The values in the table come from mBEEF calculations in VASP 6.6.1 and give the effective hole mass, mean nearest-neighbour distance and formation energy of 6 crystals that contain lanthanum.

```
crystal            hole mass (mₑ)  mean nearest-neighbour distance (Å)  formation energy (eV/atom)
La2MgHfO6 (R3)                1.2                                 2.12                       −3.67
LaYSc2O6 (P4/mmm)             0.7                                 2.18                       −3.48
LaLu2YO6 (P4/mmm)             0.8                                 2.27                       −3.22
LaYSe3 (Pnma)                 0.5                                 2.86                       −2.17
LaScSe3 (Pnma)                0.4                                 2.75                       −2.06
LaInSe3 (Pnma)                0.5                                 2.76                       −1.34
```

On the whole, the mean nearest-neighbour distance rises with the formation energy, with some exceptions. The tendency does not hold for LaScSe3 and LaYSe3. With −2.06 eV/atom against −2.17 eV/atom, LaScSe3 has the higher formation energy, yet its mean nearest-neighbour distance is smaller: 2.75 Å against 2.86 Å.